**Results for crystals of space group P6/mmm: bulk modulus, mean nearest-neighbour distance and Debye temperature**

Below are 14 crystals of space group P6/mmm, each with its bulk modulus, mean nearest-neighbour distance and Debye temperature as calculated with PBEsol in the unnamed code.

```
crystal    bulk modulus (GPa)  mean nearest-neighbour distance (Å)  elastic Debye temperature (K)
BaPd5                     122                               2.7598                         280.76
Cu3W4                     270                               2.4811                         284.85
LaPd2Si3                  133                               2.6532                         301.31
SrPd5                     130                               2.7430                         311.53
IrSn                      175                               2.7200                         314.11
CaPd5                     138                               2.7090                         332.67
YIr5                      260                               2.6841                         335.40
Ta4Cu3                    204                               2.5534                         341.67
Sc                         56                               3.0063                         348.29
ZnCo                      129                               2.4328                         370.28
ThLaRu6B4                 240                               2.3328                         441.22
Al3Mo4                    206                               2.5466                         504.70
YC2                       212                               1.9864                         652.18
HfNbB4                    281                               2.0181                         789.19
```

Of all entries, HfNbB4 reaches the highest bulk modulus (281 GPa), while Sc shows the lowest (56 GPa). A higher bulk modulus tends to go with a smaller mean nearest-neighbour distance in this table. YIr5 departs from this tendency: its bulk modulus is higher than that of ZnCo (260 GPa against 129 GPa), yet its mean nearest-neighbour distance is larger (2.6841 Å against 2.4328 Å).